## The change in volume per atom, distance to the site's neighbours and substitution energy of phosphorus-doped crystals

Calculations with PET-OMat-S in UPET supplied the change in volume per atom, distance to the site's neighbours and substitution energy of the 15 phosphorus-doped crystals shown in the table.

```
crystal    crystal structure                                                             defect  change in volume (%)  mean distance to neighbours (Å)  substitution energy (eV)
Sr2As                 I4/mmm                                          P-doped, cell of 30 atoms                 -0.66                           3.3663                      0.23
MoPb2                 P6_222                                          P-doped, cell of 27 atoms                  0.75                           3.2726                     -1.45
ZrCuSiAs              P4/nmm                                          P-doped, cell of 32 atoms                 -0.82                           2.5843                     -0.44
Li3LaSeC                P3m1                                          P-doped, cell of 24 atoms                 -1.01                           2.5598                      1.58
MgCdS2                  P3m1                                          P-doped, cell of 36 atoms                  0.55                           2.4663                      2.53
Si2Ge2SnC                 Cm                                          P-doped, cell of 36 atoms                  2.97                           2.4509                     -2.39
Ge                  P6_3/mmc  P-doped, −2% biaxial strain in the (0001) plane, cell of 36 atoms                 -0.13                           2.4313                      0.15
ZnHgS2                  P3m1                                          P-doped, cell of 36 atoms                  0.25                           2.4150                      1.36
AlAs             zinc blende                                          P-doped, cell of 32 atoms                 -0.78                           2.4079                     -0.26
HfSiC2                    Cm                                          P-doped, cell of 32 atoms                  0.56                           2.3917                     -0.12
NaCrS2                  R-3m                                          P-doped, cell of 28 atoms                  0.24                           2.3808                      1.85
LaCuSeO               P4/nmm                                          P-doped, cell of 32 atoms                 -0.47                           2.3191                      0.80
TiSiC2                   R3m                                          P-doped, cell of 28 atoms                  3.28                           2.2959                      0.16
Mo3B2                 P4/mbm                                          P-doped, cell of 30 atoms                  1.90                           2.1417                      0.60
IrO2                P4_2/mnm                                          P-doped, cell of 24 atoms                 -3.40                           1.7877                     -1.43
```

Across the table, the distance to the site's neighbours and the substitution energy vary without a recognizable connection. The mean substitution energy is 1.91 eV for the 3 crystals that contain sulfur and -0.21 eV for all other crystals in the table.

Defect energies are stated for neutral defects, with atoms exchanged against the pure elements.